Table of ionisation energy and band gap for films with (11-20) faces

The table contains 11 films with (11-20) faces. For each crystal it shows the ionisation energy and band gap, calculated with PBEsol in GPAW. Before these calculations, the structures had been relaxed with LDA, which is a different method.

| crystal | crystal structure | film | ionisation energy (eV) | band gap (eV) |
|---|---|---|---|---|
| Na2YTlF8(11-20) | – | 8 Å, Tl at the surface | 7.75 | 3.600 |
| Na2YScF8(11-20) | – | 8 Å, Sc at the surface | 8.15 | 6.539 |
| InCuPI(11-20) | R3m | 14.5 Å | 4.70 | 0.856 |
| Ga2AsP(11-20) | R3m | 9.7 Å | 5.11 | 0.720 |
| GaAlP2(11-20) | P3m1 | 7.6 Å | 5.72 | 1.756 |
| Al2AsP(11-20) | P3m1 | 5.9 Å | 5.59 | 1.063 |
| CsICl2(11-20) | R-3m | 9.0 Å | 5.63 | 2.038 |
| ZnCdO2(11-20) | R3m | 8.3 Å | 5.64 | 0.776 |
| Cd2TeS(11-20) | P3m1 | 4.3 Å | 5.76 | 2.331 |
| Cd2TeSe(11-20) | P3m1 | 6.6 Å | 5.60 | 1.761 |
| Na2YSbF8(11-20) | – | 8 Å, Sb at the surface | 6.48 | 4.737 |

The largest band gap in the table belongs to Na2YScF8(11-20) (6.539 eV), and the smallest to Ga2AsP(11-20) (0.720 eV). The ionisation energy and the band gap tend to rise together: a higher ionisation energy usually goes with a larger band gap. GaAlP2(11-20) and CsICl2(11-20) do not follow this tendency. GaAlP2(11-20) has the higher ionisation energy (5.72 eV against 5.63 eV), but its band gap is smaller (1.756 eV against 2.038 eV). Split the table in two groups. The 3 crystals that contain sodium have a mean band gap of 4.959 eV, and all others have a mean of 1.413 eV.